Calculations with r2SCAN in VASP 6.6.1 provided the net spin moments per atom of the 10 crystals that contain oxygen collected in the following table. The atomic positions and cell shapes were taken from earlier relaxations carried out with PBE+U. The mean atomic mass given in the table is not a result of the calculations. It follows directly from the chemical formula.

| crystal | mean atomic mass (u) | net moment per atom (μB) |
|---|---|---|
| Sr4Cr3MoO12 (P4/mmm) | 39.72 | 0.110 |
| Mn6CdO8 (Fm-3m) | 38.00 | 1.733 |
| V2In3O9 (P2_1) | 42.17 | 0.072 |
| Zn4CdNi3O8 (P3m1) | 42.38 | 0.377 |
| Y2NiSi4O12 (C2/m) | 28.46 | 0.105 |
| BaMn4O8 (I4/m) | 37.31 | 1.077 |
| Cr4CdNiO8 (Imm2) | 36.22 | 0.143 |
| BaSrMn2O6 (P6_3/mmc) | 43.08 | 0.000 |
| NaTi2NiO6 (C222) | 27.34 | 0.300 |
| NaVCrO5 (Pmn2_1) | 25.74 | 0.000 |

In the present set, the mean atomic mass offers no clear indication of the net spin moment per atom. Calculations of this kind do not establish whether all of these crystals can be synthesized, and some of them exist only as theoretical structures.